This table covers 11 films that contain silicon. The columns give ionisation energy, electron affinity and band gap, calculated with r2SCAN using the unnamed code.

```
crystal          crystal structure              film  ionisation energy (eV)  electron affinity (eV)  band gap (eV)
SiO2(100)                 P4_32_12             5.0 Å                     8.9                   2.272            6.7
Al2SiGeO7(010)                  Cm            11.8 Å                     7.4                   3.713            3.7
SiGeO4(100)                   C2/m             8.7 Å                     6.6                   5.590            1.0
Ag2HgSiTe4(100)              I-42m            15.7 Å                     5.6                   4.810            0.8
Cd2SiO4(010)                  Pbam             9.7 Å                     5.4                   4.236            1.1
SiC(10-10)                wurtzite   5.4 Å, H-capped                     5.3                   1.397            3.9
SiGe(11-20)                  P-6m2   5.9 Å, H-capped                     5.2                   3.024            2.2
WMoSi2C4(11-20)               P3m1             4.6 Å                     4.9                   4.602            0.3
Si2Ge3Sn(11-20)               P3m1   6.0 Å, H-capped                     4.8                   3.124            1.7
Si3Ge2(001)                   C2/m  16.1 Å, H-capped                     4.8                   3.675            1.2
Si2GeSn(11-20)                 R3m  10.2 Å, H-capped                     4.6                   3.457            1.2
```

In these data, the band gap does not follow the ionisation energy in any clear way. SiO2(100) has the highest ionisation energy in the table, at 8.9 eV. Si2GeSn(11-20) has the lowest, at 4.6 eV.